We ran LDA calculations in CP2K on 12 films that contain indium and collected their minimum direct gap, electron affinity and surface energy in the table below.

| crystal | crystal structure | film | minimum direct gap (eV) | electron affinity (eV) | surface energy (J/m²) |
|---|---|---|---|---|---|
| Sc2InN3(010) | Immm | 4.5 Å | 1.57 | 3.1 | 1.23 |
| In2IBr(010) | Amm2 | 4.6 Å | 1.81 | 3.6 | 0.20 |
| AlIn3As4(010) | Cm | 4.2 Å | 1.75 | 3.7 | 0.59 |
| GaInSbN(11-20) | R3m | 3.9 Å | 1.61 | 3.8 | 0.40 |
| InTlSe2(101) | I4/mcm | 7.6 Å | 1.37 | 3.9 | 0.58 |
| InAgSe2(110) | I-42d | 6.4 Å | 1.25 | 4.6 | 0.42 |
| In2SbAs(110) | I-42d | 6.7 Å | 0.46 | 4.7 | 0.60 |
| GaInSbP(11-20) | P3m1 | 6.3 Å | 0.61 | 4.9 | 0.43 |
| AlGa2In2As5(010) | Cm | 6.1 Å | 0.66 | 4.9 | 0.78 |
| Al2In2BAs5(010) | Cm | 6.0 Å | 0.48 | 4.9 | 0.79 |
| InN(10-10) | wurtzite | 6.1 Å | 0.63 | 4.9 | 1.42 |
| GaIn2N3(100) | Cmc2_1 | 10.4 Å | 0.57 | 4.9 | 1.73 |

If you sort by minimum direct gap, you will see the electron affinity fall as the minimum direct gap rises for most of the crystals, though not for every one. An exception to watch for is GaInSbP(11-20). Its minimum direct gap of 0.61 eV is above the 0.46 eV of In2SbAs(110), and still its electron affinity (4.9 eV) is larger than that of In2SbAs(110) (4.7 eV).